### Crystals that contain selenium, calculated formation energy, mean nearest-neighbour distance and density

For 12 crystals that contain selenium, the formation energy, mean nearest-neighbour distance and density were calculated at the MACE-MPA-0 level in MACE 0.3.16. The results are tabulated below. The mean atomic mass listed was obtained from the formula of each crystal.

| crystal | formation energy (eV/atom) | mean nearest-neighbour distance (Å) | mean atomic mass (u) | density (g/cm³) |
|---|---|---|---|---|
| Pt2SeS (P4/mmm) | 0.0506 | 2.611 | 125 | 11.6 |
| MnHgSe2 (R3m) | -0.3316 | 2.606 | 103 | 6.0 |
| AgTeSe2 (I4/mmm) | -0.0167 | 2.849 | 98 | 6.8 |
| Zr2HfSe6 (I4/mmm) | -1.0254 | 2.843 | 93 | 6.5 |
| VWSe4 (Cmmm) | -0.3296 | 2.483 | 92 | 7.0 |
| Cd3Se2S (R3) | -0.6385 | 2.632 | 88 | 5.0 |
| ZrSe2 (I4_1/amd) | -1.1867 | 2.682 | 83 | 5.0 |
| MgZnTeSe (P3m1) | -0.8618 | 2.577 | 74 | 4.3 |
| ZnCd2SeS2 (P3m1) | -0.6429 | 2.516 | 72 | 4.7 |
| LiTi2Se4 (spinel) | -1.1537 | 2.509 | 60 | 4.5 |
| NaLiTiCu2Se4 (P-42m) | -0.8766 | 2.498 | 58 | 4.0 |
| Mg3SeS2 (Immm) | -1.3562 | 2.617 | 36 | 3.2 |

As a rule, where the mean atomic mass was higher, the formation energy was higher too. Zr2HfSe6 and ZnCd2SeS2 went against this trend. Zr2HfSe6 had the higher mean atomic mass of the two (93 u against 72 u), yet its formation energy was lower: -1.0254 eV/atom against -0.6429 eV/atom. The upper end of the formation energy range was 0.0506 eV/atom, for Pt2SeS. The lower end was -1.3562 eV/atom, for Mg3SeS2. Similar mean atomic mass did not mean similar formation energy here: Zr2HfSe6 and VWSe4 had 93 u and 92 u, but -1.0254 eV/atom and -0.3296 eV/atom.